For 9 crystals with the cubic perovskite structure, the table gives Debye temperature, density, Poisson's ratio and lattice parameter a. Everything in it was computed with r2SCAN+rVV10 in VASP.

| crystal | elastic Debye temperature (K) | density (g/cm³) | Poisson's ratio | a (Å) |
|---|---|---|---|---|
| KCdCl3 | 246.48 | 3.11 | 0.323 | 5.163 |
| KTaSe3 | 282.18 | 5.83 | 0.288 | 5.067 |
| KTaS3 | 382.15 | 4.66 | 0.272 | 4.829 |
| KCdF3 | 318.19 | 4.12 | 0.344 | 4.379 |
| RbNbO3 | 666.62 | 5.74 | 0.228 | 4.031 |
| KCoF3 | 353.69 | 3.97 | 0.385 | 4.017 |
| KNiF3 | 479.64 | 4.05 | 0.287 | 3.987 |
| KNbO3 | 736.27 | 4.72 | 0.237 | 3.987 |
| SrCrO3 | 662.45 | 5.62 | 0.263 | 3.812 |

The Poisson's ratio ranges from 0.228 for RbNbO3 up to 0.385 for KCoF3. As a rule, a higher Poisson's ratio goes along with a lower Debye temperature in this table, though it doesn't hold for every pair. KCoF3 doesn't fit that tendency. Its Poisson's ratio is higher than that of KCdCl3 (0.385 against 0.323), yet its Debye temperature is higher (353.69 K against 246.48 K). With 0.288 and 0.287, KTaSe3 and KNiF3 are almost level in Poisson's ratio. Their Debye temperature is another matter: 282.18 K against 479.64 K. The 3 crystals that contain oxygen have a mean Poisson's ratio of 0.243. The rest come to 0.317.